**Lattice parameter a and density of crystals with the hcp structure**

Here you find calculated lattice parameter a and density for 11 crystals with the hcp structure. The method is MS2, and the program is GPAW.

```
crystal  a (Å)  density (g/cm³)
Pt       2.716            21.56
Ta       2.866            16.62
Hf       3.166            13.68
Ru       2.695            12.56
Ag       2.859            10.68
Mo       2.733            10.10
Fe       2.437             9.36
Nb       2.852             8.44
Zn       2.579             7.68
Zr       3.225             6.53
Ti       2.928             4.62
```

Knowing the lattice parameter a of a crystal in this table does not help you guess its density. For Ta and Nb, the lattice parameter a is close: 2.866 Å versus 2.852 Å. The density is not close: 16.62 g/cm³ versus 8.44 g/cm³. Zr has the largest lattice parameter a in the table, with 3.225 Å. Fe has the smallest lattice parameter a, with 2.437 Å.